The volume per atom and minimum optical phonon frequency of 10 crystals of space group P3m1 were obtained from PBE+rVV10L calculations run in VASP 6.6.1, and the results are tabulated here.

```
crystal   volume per atom (Å³)  min. optical phonon at Γ (cm⁻¹)
AlInSbAs                29.452                             39.3
GaAlN2                  11.123                            181.1
Zn2BrN                  18.230                             66.4
InAlN2                  13.153                            142.1
Zn2IN                   20.170                             61.5
Si5Sn                   22.596                             63.6
Zn2TeSe                 26.089                             40.8
Zn2NCl                  17.043                             72.1
ScAlN2                  12.497                            202.1
AlBN2                    8.314                            302.9
```

- Crystals with a higher minimum optical phonon frequency mostly had a smaller volume per atom.
- The tendency did not hold for Si5Sn and Zn2IN. Si5Sn had a minimum optical phonon frequency of 63.6 cm⁻¹ and a volume per atom of 22.596 Å³, while Zn2IN had 61.5 cm⁻¹ and 20.170 Å³, so the higher minimum optical phonon frequency came with the larger volume per atom.
- No crystal in the table had a volume per atom above that of AlInSbAs, which was 29.452 Å³, or below that of AlBN2, which was 8.314 Å³.
- Averaged over the 7 crystals that contain nitrogen, the volume per atom was 14.361 Å³. For the rest it was 26.046 Å³.